### Calculated mean nearest-neighbour distance, elastic constant C44 and Poisson's ratio of crystals of space group P6_3/mmc that contain boron

The table lists the calculated mean nearest-neighbour distance, elastic constant C44 and Poisson's ratio of 9 crystals of space group P6_3/mmc that contain boron. All values were obtained with PBEsol in VASP.

```
crystal  mean nearest-neighbour distance (Å)  C44 (GPa)  Poisson's ratio
TaB2                                    1.95      262.6             0.18
ReB2                                    1.95      278.5             0.19
MoB2                                    1.94      258.3             0.20
WB2                                     1.93      238.8             0.22
Ca3BPO3                                 1.95       35.9             0.23
Nb2BAs                                  2.37      200.0             0.23
OsB2                                    1.97      224.6             0.26
Pb3BPO3                                 2.03       16.0             0.30
Zr2RuB                                  2.47       77.5             0.37
```

In general, a higher Poisson's ratio is accompanied by a lower elastic constant C44. An exception to this trend is OsB2: its Poisson's ratio is higher than that of Ca3BPO3 (0.26 vs 0.23), yet its elastic constant C44 is higher (224.6 GPa vs 35.9 GPa).